## Data memo: longitudinal speed of sound and density of crystals of space group P-3m1

This table collects longitudinal speed of sound and density for 12 crystals of space group P-3m1, all obtained from SevenNet-0 calculations in SevenNet.

```
crystal    longitudinal speed of sound (km/s)  density (g/cm³)
CuAuSn2                                 3.123            9.709
Sn3TeSe2                                3.290            6.049
Sr2GeTe3                                3.357            5.137
Hf2CO                                   4.621           13.008
Hf2SeN2                                 4.803           10.212
IrRu6                                   4.965           13.455
Na2FeCoO4                               5.793            4.279
Li5Al4                                  6.066            1.635
ZrHfN2                                  6.241           10.308
Zr2HfCN2                                6.621            8.956
LaYAl2O6                                6.803            4.856
Nb8CN7                                  7.366            8.046
```

Of all entries, Nb8CN7 has the highest longitudinal speed of sound (7.366 km/s). The lowest belongs to CuAuSn2 (3.123 km/s). The longitudinal speed of sound does not follow the density in any clear way here. Mean longitudinal speed of sound: 6.258 km/s for the 4 crystals that contain nitrogen, 4.752 km/s for the rest.